For 8 crystals of space group R-3m that contain sulfur, the table gives the linear thermal expansion coefficient at 300 K, Debye temperature, Grüneisen parameter and elastic constant C44. These values come from calculations with PBEsol, carried out in VASP 6.6.1.

| crystal | linear thermal expansion at 300 K (×10⁻⁶/K) | elastic Debye temperature (K) | Grüneisen parameter at 300 K | C44 (GPa) |
|---|---|---|---|---|
| RbLuS2 | 14 | 271.08 | 1.34 | 30 |
| KBiS2 | 19 | 248.81 | 1.59 | 27 |
| LiYS2 | 21 | 380.50 | 1.65 | 24 |
| CsLaS2 | 14 | 233.70 | 1.33 | 21 |
| RbLaS2 | 15 | 255.80 | 1.34 | 22 |
| AgBiS2 | 19 | 202.57 | 2.31 | 17 |
| CdPb3S4 | 18 | 219.12 | 2.19 | 36 |
| InTlS2 | 18 | 224.24 | 1.78 | 27 |

If we compare the linear thermal expansion coefficient at 300 K with the Grüneisen parameter, we find that the two rise together for the most part. The tendency does not always hold. For KBiS2 the linear thermal expansion coefficient at 300 K is 19 ×10⁻⁶/K, for CdPb3S4 it is 18 ×10⁻⁶/K. The Grüneisen parameter of KBiS2 is 1.59, which is smaller than the 2.19 of CdPb3S4.